## Calculated band gap, ionisation energy and electron affinity of films with (11-20) faces

The table below lists the band gap, ionisation energy and electron affinity of 16 films with (11-20) faces, as calculated with rev-vdW-DF2 in VASP. The geometries were taken from an earlier relaxation with PBE.

```
crystal            crystal structure             film  band gap (eV)  ionisation energy (eV)  electron affinity (eV)
Zn2SeS(11-20)                    R3m            7.9 Å          1.994                   6.065                    4.07
Cd3SeS2(11-20)                  P3m1            6.4 Å          1.523                   5.980                    4.46
Al5As4P(11-20)                   R3m            8.0 Å          1.208                   5.599                    4.39
ZnCd2Te3(11-20)                 P3m1            4.6 Å          1.886                   5.580                    3.69
AlIn2AsP2(11-20)                P3m1           10.4 Å          1.096                   5.427                    4.33
CdPbSeS(11-20)                   R3m           10.6 Å          1.559                   5.400                    3.84
InAs(11-20)                 wurtzite            8.7 Å          0.892                   5.245                    4.35
In2CS(11-20)                     R3m            7.7 Å          0.507                   5.143                    4.64
Mg2GeSe3(11-20)                P-3m1            7.9 Å          1.206                   5.063                    3.86
Al4BiSbAs2(11-20)                R3m           10.7 Å          0.393                   4.870                    4.48
SiGe4Sn(11-20)                  P3m1  6.2 Å, H-capped          1.075                   4.831                    3.76
SiGe2Sn(11-20)                   R3m  8.3 Å, H-capped          0.877                   4.726                    3.85
TaGaC2(11-20)                    R3m            8.6 Å          0.518                   4.549                    4.03
CaCuP(11-20)                P6_3/mmc            6.1 Å          0.459                   4.362                    3.90
CaHfPN(11-20)                    R3m            7.0 Å          0.894                   4.064                    3.17
Cs6IClO2(11-20)                P-6m2           16.2 Å          1.012                   2.606                    1.59
```

When the crystals are compared in pairs, the one with the higher ionisation energy usually also has the larger band gap. Compare Al4BiSbAs2(11-20) and Cs6IClO2(11-20): the ionisation energy is higher for Al4BiSbAs2(11-20) (4.870 eV against 2.606 eV), whereas the band gap of Al4BiSbAs2(11-20) is smaller (0.393 eV against 1.012 eV). This does not follow the tendency. In2CS(11-20) and CaHfPN(11-20) likewise depart from the tendency. The ionisation energy of In2CS(11-20) is higher (5.143 eV versus 4.064 eV), but its band gap of 0.507 eV is smaller than the 0.894 eV obtained for CaHfPN(11-20). Separating the 3 crystals that contain cadmium from the others gives mean band gaps of 1.656 eV and 0.933 eV, respectively.